# Calculated band gap, effective electron mass and effective hole mass of crystals of space group Pm that contain selenium

Below are band gap, effective electron mass and effective hole mass for 7 crystals of space group Pm that contain selenium, as obtained from calculations with mBJ in VASP. Prior to these calculations, all structures had been relaxed with r2SCAN. Mean atomic mass is given for reference and is fixed by the formula of each crystal.

```
crystal       band gap (eV)  electron mass (mₑ)  mean atomic mass (u)  hole mass (mₑ)
Cd10Te8SeS              1.4               0.172                 112.8            0.35
Zn4TeSeS2               2.1               0.257                  66.5            0.43
Zn5HgSe6                1.9               0.179                  83.4            0.45
Zn2Cd2TeSeS2            1.5               0.223                  78.3            0.45
Cd4TeSeS2               1.5               0.208                  90.0            0.46
KNaH2Se2                4.3               0.537                  37.0            1.21
KNaH2SeS                4.6               0.746                  29.2            1.53
```

A larger effective hole mass mostly goes with a larger effective electron mass in this table. Cd4TeSeS2 and Zn4TeSeS2 do not follow this tendency. Cd4TeSeS2 has the larger effective hole mass (0.46 mₑ against 0.43 mₑ), but its effective electron mass is smaller (0.208 mₑ against 0.257 mₑ).